Crystals that contain phosphorus: formation energy, bulk modulus and elastic constant C44

Set: 12 crystals that contain phosphorus. Quantities: formation energy, bulk modulus and elastic constant C44. Source: PET-MAD-S 1.6 calculations in UPET.

\begin{tabular}{lrrrr}
\hline
crystal & structure & formation energy (eV/atom) & bulk modulus (GPa) & C44 (GPa) \\
\hline
CdPbP2 & R3m & 0.05 & 54 & 19.0 \\
AlSbPN & R3m & -0.01 & 79 & 28.0 \\
B3AsPN & P3m1 & -0.10 & 188 & 132.5 \\
In4Sb3P & P-4m2 & -0.24 & 48 & 30.4 \\
Al2BAs2P & I-4m2 & -0.32 & 85 & 72.0 \\
GaIn2P3 & P3m1 & -0.39 & 68 & 31.9 \\
AlGa3TlP5 & R3m & -0.40 & 74 & 36.6 \\
AlInP2 & P-4m2 & -0.54 & 72 & 48.8 \\
Al5P3N2 & R3m & -0.74 & 105 & 55.6 \\
V3WP4 & P-3m1 & -0.77 & 188 & 196.6 \\
Ca3Ag3SbP2 & P-62m & -0.83 & 61 & 38.3 \\
Y4PTe3 & Pm-3m & -1.56 & 66 & 12.6 \\
\hline
\end{tabular}

In this set, the elastic constant C44 does not follow the formation energy. Top of the range in formation energy: CdPbP2, 0.05 eV/atom. Bottom: Y4PTe3, -1.56 eV/atom.